Change in volume per atom, distance to the site's neighbours and maximum atomic spin moment calculated for point defects in crystals that contain lead

Listed below are 8 point defects in crystals that contain lead together with their change in volume per atom, distance to the site's neighbours and maximum atomic spin moment. These quantities were computed at the PBEsol level, and VASP 6.6.1 was used for all calculations.

<table>
<tr><th>crystal</th><th>crystal structure</th><th>defect</th><th>change in volume (%)</th><th>mean distance to neighbours (Å)</th><th>max. spin moment of an atom (μB)</th></tr>
<tr><td>PbCl2</td><td>Pnma</td><td>Au-doped, cell of 24 atoms</td><td>0.216</td><td>2.884</td><td>0.406</td></tr>
<tr><td>MgPbO3</td><td>R3c</td><td>25% Ag</td><td>3.692</td><td>2.253</td><td>0.436</td></tr>
<tr><td>V2Pb3O8</td><td>C2</td><td>Bi-doped, cell of 26 atoms</td><td>-1.422</td><td>2.553</td><td>0.238</td></tr>
<tr><td>BaHf2PbO6</td><td>Pmm2</td><td>8.33% N</td><td>1.043</td><td>2.147</td><td>0.441</td></tr>
<tr><td>HgPbO3</td><td>R-3c</td><td>8.33% N</td><td>0.679</td><td>2.224</td><td>0.588</td></tr>
<tr><td>RbPb2I5</td><td>I4/mcm</td><td>5% Se</td><td>-0.302</td><td>3.112</td><td>0.420</td></tr>
<tr><td>Pb2TeS</td><td>R-3m</td><td>B-doped, cell of 28 atoms</td><td>-2.676</td><td>2.728</td><td>0.183</td></tr>
<tr><td>TaFePb2O6</td><td>Fm-3m</td><td>Zr-doped, cell of 40 atoms</td><td>2.466</td><td>2.049</td><td>3.891</td></tr>
</table>

Of all entries, Zr-doped TaFePb2O6 shows the largest maximum atomic spin moment (3.891 μB) and B-doped Pb2TeS the smallest (0.183 μB). On the whole, crystals with a larger change in volume per atom are found to have a larger maximum atomic spin moment. A deviation is observed for MgPbO3 with 25% Ag compared with HgPbO3 with 8.33% N. Its change in volume per atom is larger (3.692 % against 0.679 %), but its maximum atomic spin moment (0.436 μB) is smaller than that of HgPbO3 with 8.33% N (0.588 μB).